The table lists the band gaps of 12 crystals of space group R3m, calculated with r2SCAN+D4 in VASP 6.6.1. The crystal structures had been relaxed beforehand with a different method, r2SCAN+D3(BJ). The calculations do not provide the mean atomic mass. It is obtained from the formula of each crystal.

| crystal | band gap (eV) | mean atomic mass (u) |
|---|---|---|
| GaAuTeSe | 0.000 | 118 |
| GaTlTeSe | 0.000 | 120 |
| GaInTeSe | 0.385 | 98 |
| Sb2Te2Se | 0.434 | 116 |
| Bi4Te3Se3 | 0.457 | 146 |
| BiSbTe3 | 0.487 | 143 |
| Bi4Te3S3 | 0.550 | 131 |
| InSbSe3 | 0.674 | 95 |
| AgBiPCl | 0.795 | 96 |
| Ga2TeSe | 0.854 | 87 |
| GaSe | 1.438 | 74 |
| AlSe | 1.506 | 53 |

For the 8 crystals that contain tellurium, the mean band gap is 0.396 eV. The remaining crystals average 1.103 eV. A higher mean atomic mass generally goes with a smaller band gap, although not in every case. The tendency does not hold for Bi4Te3S3 and GaInTeSe. Although Bi4Te3S3 has a higher mean atomic mass, 131 u compared with 98 u, its band gap of 0.550 eV is larger than the 0.385 eV of GaInTeSe. Another counterexample is Bi4Te3Se3. Although its mean atomic mass (146 u) is higher than that of GaAuTeSe (118 u), its band gap (0.457 eV) is larger than that of GaAuTeSe (0.000 eV).